### Computed elastic constant C44, Young's modulus and minimum optical phonon frequency of crystals of space group P-3m1 that contain ruthenium

The elastic constant C44, Young's modulus and minimum optical phonon frequency given here for 9 crystals of space group P-3m1 that contain ruthenium were obtained by calculation, using PET-OMAD-S as implemented in UPET 0.3.1.

| crystal | C44 (GPa) | Young's modulus (GPa) | min. optical phonon at Γ (cm⁻¹) |
|---|---|---|---|
| Ti3Ta3Cu2Ru4 | 28.6 | 119 | 46.1 |
| Ru3Si2 | 63.2 | 186 | 116.5 |
| Al2CuRu3 | 77.3 | 235 | 124.8 |
| TiAl2Ru3 | 87.9 | 243 | 162.0 |
| Nb4AlRuC2 | 69.8 | 243 | 33.3 |
| NbAl2Ru3 | 107.9 | 285 | 174.7 |
| Zr2RuN3 | 165.2 | 381 | 137.6 |
| RhRu | 134.6 | 411 | 124.0 |
| IrRu | 154.7 | 484 | 105.1 |

Of all crystals in the table, Zr2RuN3 has the highest elastic constant C44 (165.2 GPa) and Ti3Ta3Cu2Ru4 the lowest (28.6 GPa). Crystals with a higher elastic constant C44 mostly have a higher Young's modulus as well, though not in every case. Al2CuRu3 and Nb4AlRuC2 go against this tendency. The elastic constant C44 of Al2CuRu3 (77.3 GPa) is higher than that of Nb4AlRuC2 (69.8 GPa), yet its Young's modulus (235 GPa) is lower than the Young's modulus of Nb4AlRuC2 (243 GPa).